## Calculated minimum direct gaps for crystals with the wurtzite structure

Calculated with G0W0@PBEsol in VASP: minimum direct gaps for 8 crystals with the wurtzite structure. Before these runs, each structure was relaxed with PBE. The mean atomic mass column comes from the formula, not from the calculations.

| crystal | minimum direct gap (eV) | mean atomic mass (u) |
|---|---|---|
| AlN | 5.587 | 20.49 |
| CuCl | 1.469 | 49.50 |
| BeS | 6.575 | 20.54 |
| AlP | 3.252 | 28.98 |
| AlAs | 2.403 | 50.95 |
| CuI | 2.006 | 95.22 |
| ZnO | 1.880 | 40.69 |
| LiCl | 8.619 | 21.20 |

A larger minimum direct gap generally goes with a lower mean atomic mass here, though not in every case. One exception: the minimum direct gap of AlAs is larger than that of ZnO, 2.403 eV against 1.880 eV, yet its mean atomic mass, 50.95 u, is higher than 40.69 u. Minimum direct gap decreases steadily down the group (AlN 5.587 eV, AlP 3.252 eV, AlAs 2.403 eV).